Distance to the site's neighbours and change in volume per atom of point defects in crystals that contain oxygen

For 12 point defects in crystals that contain oxygen, distance to the site's neighbours and change in volume per atom were calculated with PET-OMAD-S, using UPET. The results are collected below.

```
crystal,crystal structure,defect,mean distance to neighbours (Å),change in volume (%)
SiGeO4,P2_1/c,"Ga-doped, cell of 36 atoms",1.936,2.3
Pt2PbO4,P-1,12.5% N,1.947,-0.6
WO3,P4/ncc,"Ta-doped, cell of 32 atoms",1.975,1.0
Ag2O,Cmme,"12.5% N, +1.6% biaxial strain in the (110) plane",1.980,-0.8
KSnO3,P4mm,12.5% Pb,2.127,1.2
SnO2,P4_2/mnm,"Y-doped, cell of 24 atoms",2.198,3.2
InAgO2,R-3m,"Pb-doped, cell of 28 atoms",2.282,2.3
WPb2O5,C2/m,12.5% Sb,2.283,-1.7
GeO2,rutile,25% F,2.287,15.9
CdO,rock salt,25% In,2.364,2.0
NaInO2,R-3m,25% Pb,2.539,7.5
Zr5Ga3O,P6_3/mcm,"Sn-doped, cell of 36 atoms",2.775,0.9
```

The table shows no clear relation between change in volume per atom and distance to the site's neighbours.